**Table of band gap on the k-point mesh and maximum atomic spin moment for crystals of four elements**

With VASP, the band gap on the k-point mesh and maximum atomic spin moment were computed at the r2SCAN level for 14 crystals of four elements, which are collected in the following table. The crystal structures used here had been relaxed beforehand with PBE+U. Zero stands for any gap under 0.1 eV.

| crystal | gap on the k-point mesh (eV) | max. spin moment of an atom (μB) |
|---|---|---|
| ScCr3CuO8 (P6_3mc) | 0.0 | 2.45 |
| Li2TaNi3O8 (R-3m) | 0.0 | 0.99 |
| Ca4VMn2O10 (I4/mmm) | 0.0 | 3.13 |
| Rb2K2Cr2O5 (P2_1/c) | 0.1 | 2.90 |
| BaYV2O6 (P-1) | 0.2 | 1.70 |
| Sr2CrBiO5 (Ima2) | 0.3 | 2.87 |
| MnFe2Ag6O6 (C2/c) | 0.4 | 4.39 |
| NaLuCo6O8 (R-3) | 0.4 | 2.51 |
| CaNi2SiO6 (Cc) | 0.5 | 1.72 |
| GaNi2OsO6 (P2_1/c) | 0.8 | 2.07 |
| RbLiNiO2 (Cccm) | 1.3 | 1.54 |
| GaCdCoO4 (Pnma) | 1.5 | 0.00 |
| LiMn3CoO8 (R-3m) | 1.6 | 2.95 |
| Li2ZrMnF8 (I-4) | 4.3 | 4.65 |

The band gap on the k-point mesh and the maximum atomic spin moment appear to be unrelated for the crystals listed here. Averaged over the 4 crystals that contain lithium, the band gap on the k-point mesh is 1.8 eV. For the other crystals the average is 0.4 eV.